The table below lists the gap between filled and empty levels and maximum atomic spin moment of 9 point defects in crystals that contain nitrogen, calculated with r2SCAN+rVV10 in VASP.

| crystal | crystal structure | defect | gap between filled and empty levels (eV) | max. spin moment of an atom (μB) |
|---|---|---|---|---|
| YSc2N3 | Pmmm | C-doped, cell of 24 atoms | 0.000 | 0.3 |
| Al2GaBN4 | Pm | B vacancy, cell of 31 atoms | 0.020 | 0.3 |
| BN | P-6m2 | Zn-doped, +1% biaxial strain in the (0001) plane, cell of 36 atoms | 0.000 | 0.2 |
| NaLiSi2Ge2N6 | Cm | 16.7% C | 1.107 | 0.4 |
| Ba2H3NO6 | P-62m | Y-doped, cell of 24 atoms | 0.040 | 0.3 |
| MnC2S2N2 | P-1 | N-on-C antisite, cell of 28 atoms | 1.079 | 4.4 |
| ZnSiN2 | Pna2_1 | 25% Ga | 0.000 | 0.2 |
| ReNCl4 | I4 | O-doped, cell of 24 atoms | 0.128 | 0.7 |
| HgCN2 | P2_1/c | Cu-doped, cell of 32 atoms | 0.665 | 0.6 |

On the whole, the maximum atomic spin moment follows the gap between filled and empty levels, with a larger gap between filled and empty levels usually accompanied by a larger maximum atomic spin moment. For NaLiSi2Ge2N6 with 16.7% C and O-doped ReNCl4, the tendency is reversed. Although NaLiSi2Ge2N6 with 16.7% C has the larger gap between filled and empty levels (1.107 eV against 0.128 eV), its maximum atomic spin moment of 0.4 μB is smaller than that of O-doped ReNCl4, 0.7 μB.